Calculations with PW91 in FLEUR gave the minimum direct gaps of 9 crystals that contain zinc shown in the table. All structures had been relaxed beforehand using PBEsol. Unlike the other columns, mean atomic mass does not come from the calculations but from the formula.

| crystal | structure | mean atomic mass (u) | minimum direct gap (eV) |
|---|---|---|---|
| Mg2ZnO3 | Immm | 27.00 | 3.6 |
| Mg3ZnO4 | Pmmm | 25.29 | 3.6 |
| ScZnAlO4 | R3m | 28.76 | 3.3 |
| MgZnO2 | P4/mmm | 30.42 | 2.9 |
| ZnBeSe2 | R3m | 58.08 | 2.3 |
| ZnGeN2 | Pna2_1 | 41.51 | 1.8 |
| ZnPbTeSe | P3m1 | 119.79 | 1.5 |
| ZnSe | wurtzite | 72.18 | 1.4 |
| ZnCdSeS | R3m | 72.21 | 1.2 |

Mean atomic mass and minimum direct gap tend to move in opposite directions across the table. The tendency does not hold for ZnBeSe2 compared with ZnGeN2. Although ZnBeSe2 has the higher mean atomic mass (58.08 u, against 41.51 u for ZnGeN2), its minimum direct gap of 2.3 eV is larger than the 1.8 eV of ZnGeN2. For the 4 entries that contain oxygen, the mean minimum direct gap is 3.4 eV. It is 1.6 eV for all other entries.